**Table of maximum gap near the Fermi level and distance to the site's neighbours for aluminium-doped crystals**

The table lists the maximum gap near the Fermi level and distance to the site's neighbours of 13 aluminium-doped crystals, calculated with HSE06 in the unnamed code.

<table>
<tr><th>crystal</th><th>crystal structure</th><th>defect</th><th>max. gap near the Fermi level (eV)</th><th>mean distance to neighbours (Å)</th></tr>
<tr><td>ZnGeSb2</td><td>I-42d</td><td>Al-doped, cell of 32 atoms</td><td>0.39</td><td>2.69</td></tr>
<tr><td>Ga2Te5</td><td>I4/m</td><td>Al-doped, cell of 56 atoms</td><td>1.66</td><td>2.64</td></tr>
<tr><td>InAgSe2</td><td>R-3m</td><td>Al-doped, cell of 28 atoms</td><td>0.36</td><td>2.60</td></tr>
<tr><td>Zn4BeTe2Se3</td><td>Imm2</td><td>Al-doped, cell of 30 atoms</td><td>1.91</td><td>2.56</td></tr>
<tr><td>In2S3</td><td>R-3c</td><td>Al-doped, cell of 30 atoms</td><td>1.61</td><td>2.46</td></tr>
<tr><td>InCdAgSe3</td><td>Cm</td><td>Al-doped, cell of 36 atoms</td><td>0.68</td><td>2.44</td></tr>
<tr><td>BaCuSi2P3</td><td>P2_1/m</td><td>Al-doped, cell of 28 atoms</td><td>0.78</td><td>2.39</td></tr>
<tr><td>AgGaS2</td><td>I-42d</td><td>Al-doped, cell of 64 atoms</td><td>2.28</td><td>2.26</td></tr>
<tr><td>CdCN2</td><td>R-3m</td><td>Al-doped, cell of 32 atoms</td><td>2.72</td><td>2.04</td></tr>
<tr><td>HfPbO3</td><td>R3c</td><td>Al-doped, cell of 30 atoms</td><td>2.33</td><td>2.01</td></tr>
<tr><td>InAgO2</td><td>R-3m</td><td>Al-doped, cell of 28 atoms</td><td>1.78</td><td>1.96</td></tr>
<tr><td>YGaO3</td><td>P6_3cm</td><td>Al-doped, cell of 30 atoms</td><td>4.86</td><td>1.90</td></tr>
<tr><td>MnNiHO3</td><td>Cmc2_1</td><td>Al-doped, cell of 24 atoms</td><td>3.56</td><td>1.87</td></tr>
</table>

Of all entries, Al-doped ZnGeSb2 has the largest distance to the site's neighbours (2.69 Å) and Al-doped MnNiHO3 the smallest distance to the site's neighbours (1.87 Å). In general, the distance to the site's neighbours is smaller where the maximum gap near the Fermi level is larger. An exception appears when Al-doped Ga2Te5 is compared with Al-doped InCdAgSe3. With a maximum gap near the Fermi level of 1.66 eV against 0.68 eV, Al-doped Ga2Te5 has the larger maximum gap near the Fermi level, while its distance to the site's neighbours (2.64 Å) is larger than that of Al-doped InCdAgSe3 (2.44 Å). Averaged over the 4 crystals that contain oxygen, the distance to the site's neighbours is 1.94 Å. The remaining crystals average 2.45 Å.